Mean nearest-neighbour distance and density of states near the Fermi level for a set of films with (010) faces

We report here the mean nearest-neighbour distance and density of states near the Fermi level of 12 films with (010) faces, each calculated with r2SCAN in the unnamed plane-wave code.

| crystal | crystal structure | film | mean nearest-neighbour distance (Å) | DOS within 0.2 eV of the Fermi level (states/eV per atom) |
|---|---|---|---|---|
| Ta3CN2(010) | Cm | 8.9 Å | 2.133 | 0.38 |
| MoAs2(010) | C2/m | 9.8 Å | 2.541 | 0.51 |
| TiNbMo2(010) | Imm2 | 6.7 Å | 2.639 | 1.24 |
| W3Mo(010) | Cmmm | 9.0 Å | 2.673 | 0.70 |
| Pd2SiGe(010) | Pmc2_1 | 12.3 Å | 2.441 | 0.40 |
| Ti2BC(010) | P2_1/m | 9.1 Å | 1.985 | 0.47 |
| Ni3Ag2Sn2(010) | Cm | 6.0 Å | 2.508 | 0.67 |
| InSn(010) | C2/m | 8.4 Å | 3.209 | 0.52 |
| NiPd2IrGe2(010) | P2_1/m | 5.7 Å | 2.408 | 0.52 |
| TiSi(010) | Pnma | 7.2 Å | 2.445 | 0.60 |
| HfTaNbC3(010) | Imm2 | 9.0 Å | 2.168 | 0.22 |
| Ti5Nb(010) | Cm | 7.1 Å | 2.729 | 1.09 |

A larger mean nearest-neighbour distance is, for most entries, accompanied by a higher density of states near the Fermi level. Exceptions do occur. InSn(010) has a larger mean nearest-neighbour distance than TiNbMo2(010) (3.209 Å against 2.639 Å), yet its density of states near the Fermi level is lower (0.52 states/eV per atom against 1.24 states/eV per atom). Separating the 4 crystals that contain titanium from the rest gives mean densities of states near the Fermi level of 0.85 states/eV per atom and 0.49 states/eV per atom, respectively.